Calculated band gaps for crystals of space group I4/mmm that contain iodine

Listed here are 8 crystals of space group I4/mmm that contain iodine with their band gaps. These are calculated values, obtained with r2SCAN in VASP, not measurements. The crystal structures were relaxed beforehand with PBEsol, a different method from the one used for the values here. Unlike the other columns, the mean atomic mass was not calculated but simply taken from the formula.

```
crystal     band gap (eV)  mean atomic mass (u)
Li4I2O               4.93                    43
Na4I2O               3.04                    52
K2Na2I2O             1.98                    56
CsAuI2Cl             0.49                   124
Ca4CI4               0.31                    76
RbI3                 0.00                   117
Hg4CI4               0.00                   147
Sr2Cu3I2O4           0.00                    62
```

Broadly, the mean atomic mass moves against the band gap: a larger band gap mostly goes with a lower mean atomic mass. CsAuI2Cl and Sr2Cu3I2O4 show an exception. The band gap is larger for CsAuI2Cl (0.49 eV, against 0.00 eV for Sr2Cu3I2O4), yet the mean atomic mass of CsAuI2Cl is higher: 124 u against 62 u. Of the crystals listed, 4 contain oxygen. Their mean band gap is 2.49 eV, while that of the others is 0.20 eV.